Bulk modulus and lattice parameter a of crystals with the spinel structure

Here we look at 6 crystals with the spinel structure. For each of them the table gives the bulk modulus and lattice parameter a, calculated with MACE-MPA-0+D3(BJ) in MACE 0.3.16.

| crystal | bulk modulus (GPa) | a (Å) |
|---|---|---|
| Al2CdTe4 | 53 | 11.72 |
| In2CdO4 | 133 | 9.26 |
| Sc2CdO4 | 144 | 9.00 |
| Ga2CdO4 | 158 | 8.67 |
| MnGa2O4 | 169 | 8.54 |
| Sc2ZnO4 | 169 | 8.76 |

There is a tendency in the table for the lattice parameter a to be smaller where the bulk modulus is higher. Sc2ZnO4 and Ga2CdO4 are one example that goes against this tendency. Sc2ZnO4 has the higher bulk modulus (169 GPa against 158 GPa), but its lattice parameter a is larger: 8.76 Å against 8.67 Å.